### Crystals of space group P3m1 compared by density and mean nearest-neighbour distance

The table lists density and mean nearest-neighbour distance for 12 crystals of space group P3m1. All values were calculated with PBE in VASP 6.6.1. The results do not establish that every crystal can be made. Some exist only on paper.

| crystal | density (g/cm³) | mean nearest-neighbour distance (Å) |
|---|---|---|
| YScIn | 5.30 | 3.0783 |
| In2Cu2Au3SnBi | 10.23 | 2.7546 |
| ZnCd2PbSe4 | 5.55 | 2.6443 |
| AlCo5Ag6 | 9.00 | 2.6393 |
| In2Cu9Au | 9.36 | 2.6143 |
| Mg2CuAsP | 3.88 | 2.5523 |
| ZnCd2HgSe2S2 | 5.57 | 2.5267 |
| SiGe | 3.82 | 2.4034 |
| Ge7C | 5.17 | 2.3101 |
| Si2Ge2PbC | 6.13 | 2.3052 |
| AlGaIn4N6 | 6.14 | 2.0626 |
| Ga2InBN4 | 5.88 | 1.8326 |

No crystal here exceeds In2Cu2Au3SnBi in density, at 10.23 g/cm³. None falls below SiGe, at 3.82 g/cm³. In this set, the density does not follow the mean nearest-neighbour distance in any clear way. ZnCd2PbSe4 and In2Cu9Au match closely in mean nearest-neighbour distance (2.6443 Å, 2.6143 Å). They part clearly in density (5.55 g/cm³, 9.36 g/cm³).